## Calculated density and bulk modulus of crystals of space group R3m

Calculations with PBEsol in the unnamed plane-wave code gave the density and bulk modulus of 9 crystals of space group R3m. These values are collected in the table. The mean atomic mass comes from the formula alone. No calculation is needed for it.

```
crystal	mean atomic mass (u)	density (g/cm³)	bulk modulus (GPa)
ZnHgTeSe	118.14	6.943	51
Zr2CoAuSn2	112.63	9.228	132
GaIn3Sb3P	101.30	5.500	49
GaInSbN	80.08	6.215	71
Ga4BSb2As3	75.80	5.516	69
ZnCd3SeS3	72.22	4.995	62
VWC2	64.70	9.044	241
ZrTiSi	55.73	4.877	106
SrZrO2	52.71	4.681	75
```

For Zr2CoAuSn2, the density is 9.228 g/cm³. No other crystal here reaches that. At the other end stands SrZrO2, with 4.681 g/cm³. The density tends to follow the mean atomic mass. It is mostly higher where the mean atomic mass is higher. GaIn3Sb3P and VWC2 break the tendency. With 101.30 u, the mean atomic mass of GaIn3Sb3P is higher than the 64.70 u of VWC2. Its density, 5.500 g/cm³, is lower than the 9.044 g/cm³ of VWC2. The heavier atoms belong to GaIn3Sb3P. So does the lower density. More room per atom explains this: 30.583 Å³ for GaIn3Sb3P, 11.880 Å³ for VWC2. Density equals mean atomic mass over volume per atom.